For 17 crystals that contain tungsten, the table gives the mean nearest-neighbour distance, formation energy and Drude plasma energy. These are calculated values, obtained with r2SCAN in the unnamed code. Unlike the other columns, the mean atomic mass is taken from the formula rather than calculated.

```
crystal,structure,mean nearest-neighbour distance (Å),formation energy (eV/atom),Drude plasma energy (eV),mean atomic mass (u)
WGeC2,R3m,1.9915,0.567,3.826,70.12
TaWC2,P3m1,2.0305,0.196,4.467,97.20
CoW2B2,Immm,2.0955,-0.431,4.476,89.65
WMoN,I4_1md,2.0969,-0.225,5.136,97.93
HfW2N,Cmmm,2.1495,-0.344,4.807,140.04
TaW2CN2,Cm,2.1841,-0.620,4.520,98.11
V3WSi2,Fmm2,2.4632,-0.407,3.524,65.47
W2Si3,I4/mmm,2.5997,-0.063,5.380,90.39
TaWGe,P4/nmm,2.6355,-0.039,4.293,145.81
Cu2PtW,P4/mmm,2.6472,0.334,5.467,126.50
VW,Fd-3m,2.6650,-0.084,7.299,117.39
TaAl4W,P4/mmm,2.7041,-0.033,4.796,78.79
TiWGe4,P4/mmm,2.7209,-0.071,4.630,87.04
TiW3,P4/mmm,2.7314,-0.025,6.957,149.85
TiW,Cmmm,2.7368,0.006,6.843,115.85
TiW,Fd-3m,2.7517,-0.023,6.879,115.85
MgPt2W,P4/mmm,2.7693,-0.518,6.001,149.58
```

As a rule, the mean nearest-neighbour distance is larger where the Drude plasma energy is higher, with some exceptions. One exception is WMoN, with a Drude plasma energy of 5.136 eV and a mean nearest-neighbour distance of 2.0969 Å, compared with TaWGe, with a Drude plasma energy of 4.293 eV and a mean nearest-neighbour distance of 2.6355 Å. Its Drude plasma energy is higher, but its mean nearest-neighbour distance is smaller. The Drude plasma energy of HfW2N (4.807 eV) is close to that of TaAl4W (4.796 eV), yet their mean nearest-neighbour distance differs clearly, at 2.1495 Å and 2.7041 Å.